## Point defects in crystals that contain aluminium and their substitution energy and density of states near the Fermi level

The table below lists the substitution energy and density of states near the Fermi level of 10 point defects in crystals that contain aluminium, as calculated with PBEsol in the unnamed code.

| crystal | crystal structure | defect | substitution energy (eV) | DOS within 0.4 eV of the Fermi level (states/eV per atom) |
|---|---|---|---|---|
| AlCu | C2/m | Ni-doped, cell of 30 atoms | -0.9 | 0.2 |
| CaAl8Au4Si | P4mm | Pt-doped, cell of 28 atoms | -1.0 | 0.3 |
| TiNbAl12W2 | I4/mmm | Ga-doped, cell of 32 atoms | 0.1 | 0.3 |
| Al3Cu | P4/mmm | In-doped, cell of 32 atoms | 0.6 | 0.3 |
| ZnAl4Ni | I422 | Ga-doped, cell of 24 atoms | 0.1 | 0.4 |
| Ti4NbAl2C3 | R3m | S-doped, cell of 40 atoms | 0.8 | 0.4 |
| Al2WMo5 | P-4m2 | Ti-doped, cell of 32 atoms | -0.6 | 0.4 |
| TiAlCu2 | Heusler | Ta-doped, cell of 32 atoms | 1.1 | 0.5 |
| Al3CoNi2 | P-3m1 | Zn-doped, cell of 36 atoms | 0.8 | 0.6 |
| AlNi7 | Fm-3m | Zn-doped, cell of 32 atoms | 1.1 | 1.3 |

As the density of states near the Fermi level increases, the substitution energy mostly increases too. An exception is Ti-doped Al2WMo5. Its density of states near the Fermi level of 0.4 states/eV per atom exceeds the 0.3 states/eV per atom of In-doped Al3Cu, but its substitution energy, -0.6 eV, is lower than that of In-doped Al3Cu, 0.6 eV. The defects are neutral, and their energies refer to atoms exchanged with the pure elements.